For 6 crystals of space group I4/mmm that contain carbon we compute the minimum direct gaps with HSE06@PBE, using GPAW, and collect the results in the table below. The crystal structures used here come from an earlier relaxation with PBEsol. The mean atomic mass does not come from the calculations. It follows directly from the formula.

| crystal | mean atomic mass (u) | minimum direct gap (eV) |
|---|---|---|
| Li2As2C | 35.1 | 1.16 |
| BaC2 | 53.8 | 3.19 |
| SrC2 | 37.2 | 3.68 |
| Li2CN2 | 10.8 | 4.83 |
| CaC2 | 21.4 | 3.64 |
| MgC2 | 16.1 | 4.69 |

- Among these crystals, Li2CN2 has the largest minimum direct gap, 4.83 eV, and Li2As2C the smallest, 1.16 eV.
- A higher mean atomic mass tends to go with a smaller minimum direct gap in this table.
- BaC2 and Li2As2C depart from the trend. With a mean atomic mass of 53.8 u, BaC2 exceeds Li2As2C (35.1 u), yet the minimum direct gap of BaC2, 3.19 eV, is larger than that of Li2As2C, 1.16 eV.
- We find no steady trend in the minimum direct gap when a single element moves down its group: MgC2 4.69 eV, CaC2 3.64 eV, SrC2 3.68 eV, BaC2 3.19 eV.